**Surface energy and maximum atomic spin moment across a set of films with (100) faces**

For 10 films with (100) faces, we collect here the surface energy and maximum atomic spin moment as calculated with PBE using Quantum ESPRESSO.

| crystal | crystal structure | film | surface energy (J/m²) | max. spin moment of an atom (μB) |
|---|---|---|---|---|
| MnCdS2(100) | Pmn2_1 | 8.2 Å | 0.37 | 4.069 |
| NbVO4(100) | I-4m2 | 3.9 Å | 0.50 | 1.318 |
| BaCoNiAs2(100) | I-4m2 | 4.0 Å | 0.71 | 0.923 |
| CrO2(100) | P4_2/mnm | 11.1 Å | 0.89 | 1.766 |
| LaCoSi(100) | P4/nmm | 4.1 Å | 1.20 | 0.000 |
| CrFeBP(100) | Pmn2_1 | 5.1 Å | 1.67 | 1.937 |
| NiPd(100) | Pmmn | 8.1 Å | 1.77 | 0.960 |
| Al2CoCuRu2(100) | Cmmm | 8.2 Å | 2.12 | 1.537 |
| Fe2CoNi(100) | I4/mmm | 5.5 Å | 2.38 | 2.932 |
| FeCoB2(100) | Pmn2_1 | 9.0 Å | 2.99 | 2.004 |

- Of all entries, FeCoB2(100) shows the highest surface energy, 2.99 J/m², and MnCdS2(100) the lowest, 0.37 J/m².
- Within this table, the surface energy and the maximum atomic spin moment show no clear relation to each other.
- On average, the surface energy comes to 2.35 J/m² for the 3 crystals that contain iron and to 1.08 J/m² for the others.